### Table of minimum direct gap and ionisation energy for sheets that contain tin

We calculated minimum direct gap and ionisation energy for 10 sheets that contain tin. The method was HSE03. The program was VASP 6.6.1. The results are listed below. The structures used here come from an earlier relaxation with PBE.

| crystal | minimum direct gap (eV) | ionisation energy (eV) |
|---|---|---|
| SnSe2 | 1.603 | 6.49 |
| TiSn2S6 | 1.648 | 6.92 |
| TiSn3SeS7 | 1.084 | 6.96 |
| ZrSn3SeS7 | 1.208 | 7.02 |
| ZrSnS4 | 1.520 | 7.12 |
| HfSnS4 | 1.629 | 7.15 |
| HfSn2S6 | 2.135 | 7.17 |
| SnS2 | 2.454 | 7.29 |
| CdSnCl4 | 4.170 | 7.30 |
| SnO2 | 4.388 | 9.41 |

Where the minimum direct gap is larger, the ionisation energy is usually higher too. TiSn2S6 and ZrSnS4 are one exception to this. The minimum direct gap of TiSn2S6 is larger (1.648 eV against 1.520 eV). Its ionisation energy is lower (6.92 eV against 7.12 eV). The ionisation energy ranges from 6.49 eV for SnSe2 to 9.41 eV for SnO2.